For 9 crystals of space group P4/mmm I have put together the Poisson's ratio and density below. None of these numbers are measured. They come from PET-OMAD-S calculations run in UPET.

\begin{tabular}{lrr}
\hline
crystal & Poisson's ratio & density (g/cm³) \\
\hline
Na4SeS & 0.2476 & 2.3 \\
SrCaS2 & 0.2377 & 3.2 \\
Sc2GaCu & 0.2884 & 5.3 \\
SrCa2BiN & 0.1665 & 5.3 \\
La2GaBiBr3 & 0.3403 & 5.8 \\
LiScPd2 & 0.3166 & 7.3 \\
NiCu & 0.3414 & 9.4 \\
ZnPtTeSe & 0.3531 & 9.7 \\
Hg2Pd & 0.3572 & 13.0 \\
\hline
\end{tabular}

The density and the Poisson's ratio mostly move together in this table, with a higher density usually meaning a higher Poisson's ratio. An example that does not fit is SrCa2BiN, whose density of 5.3 g/cm³ is higher than the 2.3 g/cm³ of Na4SeS, while its Poisson's ratio, at 0.1665, is lower than the 0.2476 of Na4SeS. Of the crystals in the table, Hg2Pd has the highest Poisson's ratio (0.3572) and SrCa2BiN the lowest Poisson's ratio (0.1665).

Calculations of this sort don't establish that each crystal can be made, and some of them exist only on paper.